In UPET, with PET-OMat-S, the transverse speed of sound, formation energy, Young's modulus and maximum zone-centre phonon frequency without LO shift were calculated for 13 crystals that contain tungsten, and the table reports the results.

```
crystal,structure,transverse speed of sound (km/s),formation energy (eV/atom),Young's modulus (GPa),"max. phonon at Γ, no LO shift (cm⁻¹)"
ZrHf2WN4,P-3m1,3.2,-1.0937,322,479
ZrWN2,Pmma,3.8,-0.8156,399,544
TiCrWN3,P3m1,3.1,-0.7135,249,580
HfTi2WSi4,Pm,3.5,-0.5815,240,444
ScWC2,P6_3/mmc,4.1,-0.4684,384,692
TaWSi3Ge,Amm2,3.7,-0.2585,332,367
NbWSi2Ge2,Amm2,3.8,-0.2148,299,315
Ti2NiW,P4/mmm,2.3,-0.2132,141,297
Ta2Co9W,R3m,3.1,-0.1969,310,287
TaW4,C2/m,2.5,-0.0637,299,201
Nb3W,P2/m,1.5,-0.0033,69,223
ZrW2Mo,P2/m,2.3,0.0749,195,251
NiW,Pmm2,2.2,0.0841,202,239
```

Of all entries, ScWC2 shows the highest maximum zone-centre phonon frequency without LO shift and TaW4 the lowest, with 692 cm⁻¹ and 201 cm⁻¹ respectively. Crystals with a higher maximum zone-centre phonon frequency without LO shift mostly have a lower formation energy. An exception is ScWC2 against ZrHf2WN4: ScWC2 has the higher maximum zone-centre phonon frequency without LO shift of the two (692 cm⁻¹ against 479 cm⁻¹), yet its formation energy of -0.4684 eV/atom is higher than that of ZrHf2WN4 (-1.0937 eV/atom). Also at odds with the tendency are ZrW2Mo and TaW4. With 251 cm⁻¹ against 201 cm⁻¹, ZrW2Mo has the higher maximum zone-centre phonon frequency without LO shift, while its formation energy is higher (0.0749 eV/atom compared with -0.0637 eV/atom for TaW4). The 3 crystals that contain nitrogen have a mean maximum zone-centre phonon frequency without LO shift of 534 cm⁻¹, the others one of 332 cm⁻¹.